The table below lists the density of states near the Fermi level and Fermi velocity of 12 crystals of space group I4/mmm. I calculated all values with PBEsol in FLEUR. All calculations start from structures relaxed with another method, r2SCAN.

```json
[
  {"crystal": "Pd3Sn", "DOS within 0.2 eV of the Fermi level (states/eV per atom)": 0.4, "mean Fermi velocity (×10⁵ m/s)": 7.816},
  {"crystal": "Pt2Si", "DOS within 0.2 eV of the Fermi level (states/eV per atom)": 0.3, "mean Fermi velocity (×10⁵ m/s)": 10.422},
  {"crystal": "ZrAu2", "DOS within 0.2 eV of the Fermi level (states/eV per atom)": 0.6, "mean Fermi velocity (×10⁵ m/s)": 2.438},
  {"crystal": "YAu2", "DOS within 0.2 eV of the Fermi level (states/eV per atom)": 0.4, "mean Fermi velocity (×10⁵ m/s)": 6.577},
  {"crystal": "Cu3Sn", "DOS within 0.2 eV of the Fermi level (states/eV per atom)": 0.2, "mean Fermi velocity (×10⁵ m/s)": 9.690},
  {"crystal": "PdPt2", "DOS within 0.2 eV of the Fermi level (states/eV per atom)": 1.9, "mean Fermi velocity (×10⁵ m/s)": 3.335},
  {"crystal": "AlCu3", "DOS within 0.2 eV of the Fermi level (states/eV per atom)": 0.3, "mean Fermi velocity (×10⁵ m/s)": 9.520},
  {"crystal": "Zr3Ag", "DOS within 0.2 eV of the Fermi level (states/eV per atom)": 1.2, "mean Fermi velocity (×10⁵ m/s)": 2.821},
  {"crystal": "AlCuPd2", "DOS within 0.2 eV of the Fermi level (states/eV per atom)": 0.2, "mean Fermi velocity (×10⁵ m/s)": 9.793},
  {"crystal": "MoGe2", "DOS within 0.2 eV of the Fermi level (states/eV per atom)": 0.2, "mean Fermi velocity (×10⁵ m/s)": 3.917},
  {"crystal": "HfF2", "DOS within 0.2 eV of the Fermi level (states/eV per atom)": 0.5, "mean Fermi velocity (×10⁵ m/s)": 3.810},
  {"crystal": "V2Sn", "DOS within 0.2 eV of the Fermi level (states/eV per atom)": 0.7, "mean Fermi velocity (×10⁵ m/s)": 3.187}
]
```

If I take only the 3 crystals that contain copper, the mean density of states near the Fermi level is 0.2 states/eV per atom. Without them it is 0.7 states/eV per atom. I see a tendency for Fermi velocity and density of states near the Fermi level to move in opposite directions, with some exceptions. Among the exceptions I count PdPt2 and ZrAu2. Here the crystal with the higher Fermi velocity, PdPt2 (3.335 ×10⁵ m/s against 2.438 ×10⁵ m/s), has the higher density of states near the Fermi level (1.9 states/eV per atom against 0.6 states/eV per atom).